The data set covers 6 crystals that contain lithium. For each of them it gives the maximum zone-centre phonon frequency without LO shift and minimum direct gap, calculated with RPBE+D3 using VASP.

```
crystal               max. phonon at Γ, no LO shift (cm⁻¹)  minimum direct gap (eV)
LiF (rock salt)                                     249.89                      9.0
Li2Te (antifluorite)                                302.67                      3.4
LiI (NiAs type)                                     330.30                      4.4
Li2Se (antifluorite)                                345.86                      3.7
LiBr (NiAs type)                                    379.14                      5.1
LiCl (NiAs type)                                    419.44                      6.4
```

Knowing the minimum direct gap of a crystal here says little about its maximum zone-centre phonon frequency without LO shift. In the series LiCl 419.44 cm⁻¹, LiBr 379.14 cm⁻¹, LiI 330.30 cm⁻¹, only one element changes, moving down its group, and the maximum zone-centre phonon frequency without LO shift falls step by step. At the top end of the maximum zone-centre phonon frequency without LO shift range stands LiCl with 419.44 cm⁻¹. The bottom end is LiF with 249.89 cm⁻¹.